For 9 sheets that contain zirconium, the in-plane Young's modulus and mean nearest-neighbour distance were calculated with PBE using GPAW, and the results are given in the following table.

<table>
<tr><th>crystal</th><th>in-plane Young's modulus (N/m)</th><th>mean nearest-neighbour distance (Å)</th></tr>
<tr><td>ZrBrN</td><td>129.8</td><td>2.357</td></tr>
<tr><td>Zr2BrN2Cl</td><td>123.1</td><td>2.375</td></tr>
<tr><td>ZrHf2S6</td><td>75.7</td><td>2.559</td></tr>
<tr><td>ZrS2</td><td>73.1</td><td>2.591</td></tr>
<tr><td>ZrSeS</td><td>67.0</td><td>2.613</td></tr>
<tr><td>ZrHfSnS6</td><td>62.3</td><td>2.571</td></tr>
<tr><td>ZrSe2</td><td>62.2</td><td>2.701</td></tr>
<tr><td>ZrSn2S6</td><td>54.8</td><td>2.592</td></tr>
<tr><td>ZrTeSe</td><td>53.4</td><td>2.759</td></tr>
</table>

A smaller mean nearest-neighbour distance was usually found in the crystals whose in-plane Young's modulus was higher. One exception was ZrS2, whose in-plane Young's modulus of 73.1 N/m was higher than the 62.3 N/m of ZrHfSnS6, while its mean nearest-neighbour distance, 2.591 Å, was larger than that of ZrHfSnS6, 2.571 Å. Averaged over the 3 crystals that contain selenium, the in-plane Young's modulus was 60.9 N/m, and over the remaining ones 86.5 N/m.